The following table contains calculated mean nearest-neighbour distance and ionisation energy for 6 films that contain bismuth. All calculations used LDA and were run in SIESTA.

| crystal | crystal structure | film | mean nearest-neighbour distance (Å) | ionisation energy (eV) |
|---|---|---|---|---|
| Na3Bi(0001) | P6_3/mmc | 19.3 Å | 3.0897 | 2.59 |
| Na2LiBi(10-10) | – | 9 Å, Li at the surface | 2.8506 | 3.25 |
| GaInBiSb(11-20) | R3m | 4.5 Å | 2.6859 | 4.68 |
| Bi2SeO2(101) | I4/mmm | 11.1 Å | 2.3796 | 4.73 |
| NaBiF4(11-20) | R-3m | 4.0 Å | 2.2083 | 6.88 |
| LiBiO3(11-20) | R-3c | 5.4 Å | 2.0161 | 7.06 |

The ranking by mean nearest-neighbour distance is the exact inverse of the ranking by ionisation energy for every entry in the table. The ionisation energy ranges from 2.59 eV for Na3Bi(0001) to 7.06 eV for LiBiO3(11-20).